# Young's modulus, mean nearest-neighbour distance and elastic constant C33 of crystals that contain aluminium

Using PET-OMAD-S in UPET, we computed the Young's modulus, mean nearest-neighbour distance and elastic constant C33 of 12 crystals that contain aluminium. The table summarizes what came out.

| crystal | structure | Young's modulus (GPa) | mean nearest-neighbour distance (Å) | C33 (GPa) |
|---|---|---|---|---|
| AlGaCdTe4 | I-4 | 42.4 | 2.660 | 47.0 |
| ZnAlGaSe4 | I-4 | 64.3 | 2.416 | 68.1 |
| CaAl2Si2 | P-3m1 | 88.3 | 2.600 | 74.7 |
| AlGaSbAs | R3m | 76.8 | 2.506 | 109.8 |
| Al3In3As5P | P3m1 | 75.2 | 2.491 | 117.9 |
| Al4Cu | I4/mmm | 92.5 | 2.676 | 121.0 |
| Ti4AlInN2 | P-6m2 | 228.6 | 2.273 | 261.5 |
| Nb5Al2C3 | R-3m | 273.6 | 2.309 | 300.6 |
| YAl4N5 | I4/m | 359.9 | 1.980 | 352.9 |
| AlGa3InN5 | R3m | 222.4 | 1.945 | 360.0 |
| Sc6AlN7 | R-3m | 369.7 | 2.198 | 427.9 |
| YSc2Al3N6 | P3m1 | 351.9 | 2.143 | 486.1 |

The mean nearest-neighbour distance spans a range from 1.945 Å for AlGa3InN5 up to 2.676 Å for Al4Cu. In most rows, a larger mean nearest-neighbour distance is paired with a lower elastic constant C33. Treat this as a tendency, not a rule. Al4Cu and ZnAlGaSe4 go against this tendency. The mean nearest-neighbour distance of Al4Cu (2.676 Å) is larger than that of ZnAlGaSe4 (2.416 Å), yet its elastic constant C33 (121.0 GPa) is higher than the elastic constant C33 of ZnAlGaSe4 (68.1 GPa). Keep in mind that these calculations say nothing about whether every crystal listed can actually be made. Some are known only on paper.